**Density of states near the Fermi level, volume per atom and density in crystals of space group P-6m2**

Calculated with SCAN in VASP: density of states near the Fermi level, volume per atom and density of 14 crystals of space group P-6m2. Mean atomic mass is a property of the formula, not a result of these runs.

```
crystal   DOS within 0.2 eV of the Fermi level (states/eV per atom)  mean atomic mass (u)  volume per atom (Å³)  density (g/cm³)
ScV2N2Cl                                                       0.67                  35.1                  12.3            4.749
ZrTiN2                                                         0.28                  41.8                  10.8            6.428
TiMoSi2                                                        0.42                  50.0                  14.8            5.628
Fe7Ru                                                          1.05                  61.5                  10.3            9.942
HfTiN2                                                         0.27                  63.6                  10.5           10.095
Ti2W3N5                                                        0.27                  71.7                   9.9           12.001
TiWSi2                                                         0.39                  72.0                  14.7            8.146
V2W3N5                                                         0.42                  72.3                   9.5           12.618
HfNbN2                                                         0.33                  74.9                  11.1           11.208
TaCo6Mo                                                        0.86                  78.8                  11.3           11.610
Ta4VN5                                                         0.05                  84.5                  10.3           13.634
TaCo6W                                                         0.85                  89.8                  11.3           13.237
Cd4CuAs3                                                       0.30                  92.2                  21.9            6.992
InBiS2                                                         0.19                  97.0                  28.7            5.608
```

Sorting by density brings out an inverse trend. A higher density generally means a smaller volume per atom. The tendency does not always hold. For TaCo6W, the density is higher than for Fe7Ru (13.237 g/cm³ against 9.942 g/cm³), and still its volume per atom is larger (11.3 Å³ against 10.3 Å³). Heavier atoms explain why TaCo6W outweighs Fe7Ru per unit volume. The mean atomic mass is 89.8 u for TaCo6W and 61.5 u for Fe7Ru. With density equal to mean atomic mass over volume per atom, this outweighs the larger volume per atom of TaCo6W. The same break shows for Cd4CuAs3 against ScV2N2Cl. With the higher density, 6.992 g/cm³ against 4.749 g/cm³, Cd4CuAs3 still has a volume per atom that is larger, 21.9 Å³ against 12.3 Å³. The larger volume per atom of Cd4CuAs3 would lower its density, but its atoms are heavier: 92.2 u on average, versus 35.1 u for ScV2N2Cl. Since density is mean atomic mass over volume per atom, this is what makes Cd4CuAs3 the denser crystal. Split the table into the 7 crystals that contain nitrogen and the rest. The mean volume per atom is 10.6 Å³ in the first group and 16.1 Å³ in the second. Compare TiMoSi2 (density 5.628 g/cm³, volume per atom 14.8 Å³) with InBiS2 (density 5.608 g/cm³, volume per atom 28.7 Å³). Close in the first, clearly apart in the second. InBiS2 has the largest volume per atom in the table, 28.7 Å³. V2W3N5 has the smallest, 9.5 Å³.